For 10 crystals of space group P6_3/mmc that contain thallium, the lattice parameter a and density given below were calculated at the PBEsol level using the unnamed code. The values of mean atomic mass derive from the composition, not from the calculations.

| crystal | a (Å) | mean atomic mass (u) | density (g/cm³) |
|---|---|---|---|
| ScTlS2 | 3.7280 | 78.4 | 5.9 |
| InTlS2 | 3.8326 | 95.8 | 6.8 |
| Zr2TlC | 3.3455 | 99.7 | 9.2 |
| ScZnTl | 4.5682 | 104.9 | 8.8 |
| TlAuS2 | 3.8102 | 116.4 | 9.4 |
| TlBiS2 | 4.0635 | 119.4 | 7.6 |
| LaZnTl | 4.7444 | 136.2 | 9.0 |
| RbTlTe2 | 4.4251 | 136.3 | 6.2 |
| GdZnTl | 4.6765 | 142.3 | 10.5 |
| DyZnTl | 4.6826 | 144.1 | 10.6 |

The table shows a tendency for lattice parameter a and mean atomic mass to increase together: where the lattice parameter a is larger, the mean atomic mass is mostly higher. The tendency does not hold for ScZnTl and TlBiS2. Although ScZnTl has a larger lattice parameter a (4.5682 Å, against 4.0635 Å for TlBiS2), its mean atomic mass of 104.9 u is lower than the 119.4 u of TlBiS2. The largest lattice parameter a in the table belongs to LaZnTl (4.7444 Å). The smallest belongs to Zr2TlC (3.3455 Å).